## Volume per atom and density of crystals of two elements

The table below holds 9 crystals of two elements. Its columns give the volume per atom and density. The values come from calculations with rVV10 in VASP. The mean atomic mass is not a calculated result. It follows directly from the formula.

```
crystal,volume per atom (Å³),density (g/cm³),mean atomic mass (u)
WSe2 (Pnma),22.2,8.534,113.93
Ti3Au (Pm-3n),16.9,8.361,85.14
RuO2 (Pa-3),9.9,7.452,44.36
MoSe2 (CdI2 type),21.3,6.583,84.63
Sb2Se3 (Pnma),29.0,5.509,96.09
SbSe2 (C2/m),28.6,5.418,93.23
TiSe2 (P6_3/mmc),22.9,4.969,68.60
TiCl2 (CdI2 type),19.8,3.313,39.59
Al4C3 (R-3m),11.8,2.905,20.57
```

Crystals with a higher mean atomic mass mostly have a higher density as well. This is a tendency, not a strict rule. SbSe2 and RuO2 do not fit the tendency. SbSe2 has a higher mean atomic mass (93.23 u, against 44.36 u for RuO2). Its density is lower all the same (5.418 g/cm³, against 7.452 g/cm³). The less dense crystal here is SbSe2. This holds although its atoms are heavier. Its volume per atom is 28.6 Å³. For RuO2, the volume per atom is only 9.9 Å³. The extra room more than cancels the extra mass. Likewise, compare Sb2Se3 with Ti3Au. The mean atomic mass of Sb2Se3 is 96.09 u, and that of Ti3Au is 85.14 u. The higher mean atomic mass belongs to Sb2Se3. The density of Sb2Se3 is nevertheless lower, with 5.509 g/cm³ against 8.361 g/cm³. Why is Sb2Se3 less dense than Ti3Au? Not because its atoms are lighter, since they are not. The cause is space: 29.0 Å³ per atom in Sb2Se3, 16.9 Å³ in Ti3Au. Density divides mean atomic mass by volume per atom. The larger volume wins. The density is highest for WSe2 (8.534 g/cm³). It is lowest for Al4C3 (2.905 g/cm³).